# Listing of longitudinal speed of sound and mean nearest-neighbour distance for crystals of space group P3m1

The table lists longitudinal speed of sound and mean nearest-neighbour distance for 8 crystals of space group P3m1, calculated with SevenNet-l3i5+D3(BJ) in SevenNet 0.13.0.

| crystal | longitudinal speed of sound (km/s) | mean nearest-neighbour distance (Å) |
|---|---|---|
| YAlN2 | 6.765 | 1.9780 |
| GaAlAs2 | 4.824 | 2.4531 |
| Al4BiAs3 | 4.468 | 2.5023 |
| MgHgS2 | 3.858 | 2.4727 |
| CdHgS2 | 3.480 | 2.5501 |
| MgZn2Cd3Te6 | 3.262 | 2.7421 |
| Zn3HgTe4 | 3.228 | 2.6677 |
| Cd3HgTe2Se2 | 2.979 | 2.7181 |

Of all entries, YAlN2 shows the smallest mean nearest-neighbour distance, 1.9780 Å, and MgZn2Cd3Te6 the largest mean nearest-neighbour distance, 2.7421 Å. As a rule, where the mean nearest-neighbour distance is larger, the longitudinal speed of sound is lower. Exceptions exist, among them Al4BiAs3 and MgHgS2. The mean nearest-neighbour distance of Al4BiAs3 is larger (2.5023 Å versus 2.4727 Å), while its longitudinal speed of sound is higher (4.468 km/s versus 3.858 km/s).